## A table of crystals of space group F-43m that contain oxygen with their band gaps

Calculations with LDA in FLEUR give the band gaps for the 10 crystals of space group F-43m that contain oxygen in the table below. The atomic positions and cell shapes come from an earlier relaxation with PBE. The mean atomic mass column is read off the formula of each crystal and was not calculated.

```
crystal     mean atomic mass (u)  band gap (eV)
HfMnFe4O8                     42           0.00
CdCo4HgO8                     48           0.33
MgCdCo4O8                     36           0.36
CaCdCo4O8                     37           0.47
KLaMgTeO6                     43           2.12
BaSrHfTiO6                    55           2.35
SrHfTiPbO6                    62           2.46
BaTiSnPbO6                    61           2.70
ZnAl4CdO8                     30           3.02
MgZnAl4O8                     23           4.24
```

The band gap ranges from 0.00 eV for HfMnFe4O8 up to 4.24 eV for MgZnAl4O8. Knowing the mean atomic mass of a crystal in this table tells us little about its band gap. The band gaps here come from LDA, which usually gives smaller values than measurement does.